All values in the table were calculated with r2SCAN+rVV10 in the unnamed plane-wave code and give the distance to the site's neighbours and change in volume per atom of 8 point defects in crystals that contain tungsten.

| crystal | crystal structure | defect | mean distance to neighbours (Å) | change in volume (%) |
|---|---|---|---|---|
| NbWTe2Se2 | P-6m2 | 25% Sb | 2.967 | -1.4 |
| WTe2 | P6_3/mmc | 25% Ti | 2.748 | 2.1 |
| TaW3Se4S4 | P3m1 | Sb-doped, cell of 36 atoms | 2.707 | 2.2 |
| Ta2W3Si8Ge2 | Fmm2 | 25% Ga | 2.668 | 0.1 |
| WSe2 | P6_3/mmc | Ir-doped, cell of 24 atoms | 2.567 | 0.5 |
| VWS4 | P-6m2 | 25% Br | 2.518 | 3.7 |
| NbWSe4 | P-6m2 | 25% P | 2.402 | -2.5 |
| W2N3 | P6_3/mmc | Cr-doped, cell of 40 atoms | 2.065 | -0.9 |

In this set, the distance to the site's neighbours does not follow the change in volume per atom in any clear way. Among these crystals, VWS4 with 25% Br has the largest change in volume per atom, at 3.7 %, and NbWSe4 with 25% P the smallest change in volume per atom, at -2.5 %.